## Calculated lattice parameter a and shear modulus of crystals with the zinc-blende structure

For 9 crystals with the zinc-blende structure, the lattice parameter a and shear modulus come from calculations with optB88-vdW in CP2K. The table collects them.

```
crystal  a (Å)  shear modulus (GPa)
PdTe      6.12                    1
GaAs      5.78                   38
AlAs      5.74                   42
AlP       5.50                   50
ZnS       5.46                   31
SnC       5.12                   88
TiC       4.73                   43
AlN       4.39                  126
SiC       4.38                  196
```

As a tendency, the lattice parameter a is smaller in crystals whose shear modulus is higher. Compare AlAs with ZnS. The shear modulus is 42 GPa for AlAs and 31 GPa for ZnS. The lattice parameter a is 5.74 Å for AlAs and 5.46 Å for ZnS, so it is larger for the crystal with the higher shear modulus. Down the group, the shear modulus falls without a break: AlN 126 GPa, AlP 50 GPa, AlAs 42 GPa. SiC has the highest shear modulus in the table, 196 GPa. PdTe has the lowest, 1 GPa.